### Elastic constant C33 and Young's modulus of crystals of two elements

All values of elastic constant C33 and Young's modulus in this table come from PET-OMAD-S calculations performed with UPET 0.3.1 on 10 crystals of two elements.

| crystal | structure | C33 (GPa) | Young's modulus (GPa) |
|---|---|---|---|
| VN | NiAs type | 782.48 | 561 |
| TaSi2 | P6_222 | 391.15 | 309 |
| NbMo3 | R-3m | 312.80 | 218 |
| ZrPd2 | I4/mmm | 248.65 | 115 |
| Si5Sn2 | R3m | 129.39 | 82 |
| MgO | wurtzite | 111.00 | 111 |
| Al7Sn | P4/mmm | 98.66 | 55 |
| TaTe4 | P4/mcc | 84.22 | 54 |
| MgSe | wurtzite | 70.10 | 31 |
| BaMg2 | P6_3/mmc | 34.86 | 27 |

Moving to entries with a higher elastic constant C33, one usually finds that the Young's modulus is higher as well. One deviation concerns Si5Sn2 and MgO, where the elastic constant C33 is higher for Si5Sn2 (129.39 GPa, compared with 111.00 GPa for MgO) but the Young's modulus of Si5Sn2 (82 GPa) is lower than that of MgO (111 GPa). The lowest Young's modulus is found for BaMg2 (27 GPa), the highest Young's modulus for VN (561 GPa).